Below are 11 crystals of four elements. For each one the table gives the maximum zone-centre phonon frequency without LO shift, formation energy, volume per atom and shear modulus, as calculated with MACE-MPA-0 in MACE.

| crystal | structure | max. phonon at Γ, no LO shift (cm⁻¹) | formation energy (eV/atom) | volume per atom (Å³) | shear modulus (GPa) |
|---|---|---|---|---|---|
| GeBiSbTe4 | R3m | 146.65 | -0.0418 | 31.3 | 8 |
| PdPt3TeSe3 | Pm | 232.19 | -0.3085 | 23.4 | 19 |
| Al4InSb4As | R3m | 312.10 | -0.1795 | 29.6 | 23 |
| YScAl2O6 | P2_1/c | 792.15 | -3.2334 | 11.5 | 46 |
| CaTiSO2 | P3m1 | 573.97 | -2.5826 | 14.2 | 39 |
| Ta3CoPd2Ge3 | Amm2 | 277.45 | -0.3500 | 15.3 | 73 |
| Sr2MgReS6 | Fm-3m | 417.78 | -0.9707 | 22.4 | 6 |
| HfTiVN3 | I4mm | 601.87 | -1.5529 | 10.2 | 122 |
| YScTa2O8 | P2 | 791.04 | -3.3863 | 12.6 | 53 |
| Cs2LiGaI6 | P4/mmm | 165.59 | -1.1238 | 43.9 | 4 |
| MnFe2CoPt8 | Pmm2 | 201.89 | -0.2418 | 14.7 | 98 |

Crystals with a higher shear modulus tend to have a smaller volume per atom, though there are exceptions. Counterexample: MnFe2CoPt8, shear modulus 98 GPa, volume per atom 14.7 Å³, against YScAl2O6, shear modulus 46 GPa, volume per atom 11.5 Å³. The shear modulus is higher for MnFe2CoPt8, the volume per atom larger. The table spans shear modulus values from 4 GPa for Cs2LiGaI6 up to 122 GPa for HfTiVN3.